**Summary of mean nearest-neighbour distance and c-axis product of resistivity and mean free path for crystals of space group P6/mmm**

This memo reports the mean nearest-neighbour distance and c-axis product of resistivity and mean free path of 10 crystals of space group P6/mmm. All values were calculated with PBEsol using the unnamed plane-wave code.

```
crystal,mean nearest-neighbour distance (Å),c-axis product of resistivity and mean free path (×10⁻¹⁶ Ω m²)
W,2.5769,3.626
NbC2,1.9972,4.020
ScC2,1.8777,5.556
AlP2,2.5280,6.436
PdSn,2.7517,8.587
VGa2,2.5357,9.106
BaSn5,3.2763,13.952
LaRu2,2.6791,17.125
SrGe2,2.8276,26.655
CsAu2,3.0196,216.923
```

At 216.923 ×10⁻¹⁶ Ω m², the c-axis product of resistivity and mean free path of CsAu2 is the largest in this set. That of W, at 3.626 ×10⁻¹⁶ Ω m², is the smallest. The data indicate that c-axis product of resistivity and mean free path and mean nearest-neighbour distance tend to increase together. A larger c-axis product of resistivity and mean free path is mostly accompanied by a larger mean nearest-neighbour distance. The tendency is not followed by ScC2 and W. Here ScC2 has the larger c-axis product of resistivity and mean free path, 5.556 ×10⁻¹⁶ Ω m² compared with 3.626 ×10⁻¹⁶ Ω m², while its mean nearest-neighbour distance of 1.8777 Å is smaller than the value of 2.5769 Å for W.